# Crystals of space group Pmm2, calculated Fermi velocity and formation energy

Calculations with PBE in VASP gave Fermi velocity and formation energy for 9 crystals of space group Pmm2, as tabulated below.

| crystal | mean Fermi velocity (×10⁵ m/s) | formation energy (eV/atom) |
|---|---|---|
| TaNbC2 | 3.4 | −0.22 |
| LuTiNbAl | 2.4 | 0.01 |
| FeCo2Ni | 3.1 | −0.01 |
| ZrRuPBr | 4.8 | −0.68 |
| LuZrNbAl | 2.6 | −0.04 |
| Co3Rh | 2.9 | 0.03 |
| AgPtW2 | 4.0 | 0.24 |
| CoPtSi2 | 3.6 | −0.48 |
| VGeSnC | 3.5 | 0.53 |

Knowing Fermi velocity gives no clear indication of formation energy for these crystals. The highest formation energy in the table belongs to VGeSnC at 0.53 eV/atom, the lowest to ZrRuPBr at −0.68 eV/atom. These calculations do not show whether all of these crystals can be made. Some exist only on paper.